**Computed values: surface energy, work function and mean nearest-neighbour distance of films with (10-10) faces that contain antimony**

VASP was used with PBEsol to calculate the surface energy, work function and mean nearest-neighbour distance of 18 films with (10-10) faces that contain antimony. The table gives the results.

```
crystal          crystal structure    film  surface energy (J/m²)  work function (eV)  mean nearest-neighbour distance (Å)
Pb5Sb(10-10)                   R32   3.4 Å                   0.49                3.98                                3.203
NaSnSb(10-10)               P6_3mc  14.9 Å                   0.60                4.22                                2.973
Na3Sb(10-10)              P6_3/mmc   9.2 Å                   0.66                3.14                                2.957
LiSbTe2(10-10)               P-3m1   3.7 Å                   0.46                5.08                                2.919
SbTe(10-10)                  P-3m1   8.7 Å                   0.48                3.99                                2.856
In3Sb2As(10-10)              P-3m1  14.2 Å                   0.58                4.45                                2.851
SrAg4Sb2(10-10)               R-3m   5.4 Å                   0.80                4.07                                2.804
PdSb(10-10)              NiAs type  10.6 Å                   0.85                4.62                                2.683
CrSb(10-10)              NiAs type  13.7 Å                   1.17                4.83                                2.679
CuAuSb2(10-10)               P-3m1  14.8 Å                   0.55                4.42                                2.643
CrFeSb2(10-10)               P-3m1   6.8 Å                   1.35                4.62                                2.541
NiCuSb2(10-10)               P-3m1  10.5 Å                   0.87                4.49                                2.518
FeSb(10-10)              NiAs type  10.3 Å                   1.40                4.63                                2.512
NiSb(10-10)              NiAs type   6.8 Å                   1.09                4.69                                2.505
Cr3NiSb4(10-10)              P-3m1   3.4 Å                   1.02                4.61                                2.496
Li6SbAs(10-10)                R-3m   5.2 Å                   0.92                3.61                                2.494
Hf3Sb2S3(10-10)              P-62m   6.2 Å                   1.45                3.61                                2.472
HfNi2Sb(10-10)            P6_3/mmc   3.6 Å                   2.40                3.84                                2.426
```

The mean nearest-neighbour distance ranges from 2.426 Å for HfNi2Sb(10-10) to 3.203 Å for Pb5Sb(10-10). Crystals with a higher surface energy mostly have a smaller mean nearest-neighbour distance. Check CrFeSb2(10-10) and Li6SbAs(10-10) for yourself. CrFeSb2(10-10) has the higher surface energy (1.35 J/m², against 0.92 J/m² for Li6SbAs(10-10)), yet its mean nearest-neighbour distance (2.541 Å) is larger than that of Li6SbAs(10-10) (2.494 Å). Another counterexample is NaSnSb(10-10) compared with SbTe(10-10). NaSnSb(10-10) has the higher surface energy (0.60 J/m² vs. 0.48 J/m²). Its mean nearest-neighbour distance is larger (2.973 Å vs. 2.856 Å).